Computed density and mean nearest-neighbour distance of crystals that contain gallium

The following density and mean nearest-neighbour distance of 17 crystals that contain gallium were calculated with UPET at the PET-OMAD-S+D3(BJ) level. Unlike the other columns, the mean atomic mass follows directly from the formula.

```
crystal	density (g/cm³)	mean nearest-neighbour distance (Å)	mean atomic mass (u)
AlGa2N3 (P3m1)	5.3	1.907	35
Al2GaInN4 (P-42m)	5.3	1.934	37
Ga5InN6 (P3m1)	6.4	1.948	46
Ga4InN5 (I-4m2)	6.5	1.962	46
Al2GaInN4 (P-6m2)	5.4	1.990	37
Y2GaInO6 (P-6m2)	5.9	2.049	46
Y2GaInN4 (P-42m)	5.7	2.071	52
Y2Al2Ga3N7 (R3m)	6.2	2.142	38
GaBAs2 (P-4m2)	5.5	2.188	58
ZnGa2S4 (spinel)	4.4	2.334	48
AlGa2P3 (I-4m2)	3.6	2.337	43
Al2GaP3 (Imm2)	3.0	2.341	36
AlGaAsP (R3m)	4.0	2.367	51
Al3GaSbAs2P (Pm)	4.1	2.418	57
AlGa3In2As6 (P31m)	5.3	2.453	76
AlGaInAs3 (Imm2)	5.1	2.466	73
AlGa2Sb3 (I-4m2)	5.3	2.619	89
```

The mean nearest-neighbour distances span 1.907 Å (AlGa2N3) to 2.619 Å (AlGa2Sb3). As a rule, though not strictly, mean atomic masses and mean nearest-neighbour distances rise together in this table. The tendency does not hold for Ga5InN6 and Al2GaP3. With a higher mean atomic mass (46 u against 36 u), Ga5InN6 still has a smaller mean nearest-neighbour distance (1.948 Å against 2.341 Å). Y2GaInN4 is also an exception: its mean atomic mass of 52 u is higher than the 43 u of AlGa2P3, yet its mean nearest-neighbour distance of 2.071 Å is smaller than that of AlGa2P3 (2.337 Å).